Crystals of space group Fm-3m and their volume per atom and band gap

Below are 15 crystals of space group Fm-3m. For each, the volume per atom and band gap are given. The values come from PBEsol calculations in SIESTA.

| crystal | volume per atom (Å³) | band gap (eV) |
|---|---|---|
| Ba2ZrHfO6 | 14.546 | 3.236 |
| SiF3 | 14.729 | 3.907 |
| Ba2TiNbO6 | 13.119 | 0.000 |
| Rb2InCuF6 | 15.718 | 0.000 |
| KGa3 | 21.732 | 0.000 |
| Ba2CaMoO6 | 14.522 | 2.023 |
| AuW3 | 16.196 | 0.000 |
| Rb2NaInF6 | 16.357 | 5.262 |
| CsTlCl3 | 33.070 | 0.467 |
| TaAlPb2O6 | 12.054 | 2.624 |
| Sr2ZrTiO6 | 12.913 | 2.380 |
| CaMoPb2O6 | 13.994 | 1.623 |
| YNbCd2O6 | 13.930 | 0.000 |
| Cu7Rh | 11.645 | 0.000 |
| Ba2ScTaO6 | 13.780 | 2.998 |

There is no clear link between the band gap and the volume per atom in these data. The mean band gap is 3.056 eV for the 3 crystals that contain fluorine, and 1.279 eV for the rest. Band gaps calculated with PBEsol are usually smaller than measured ones.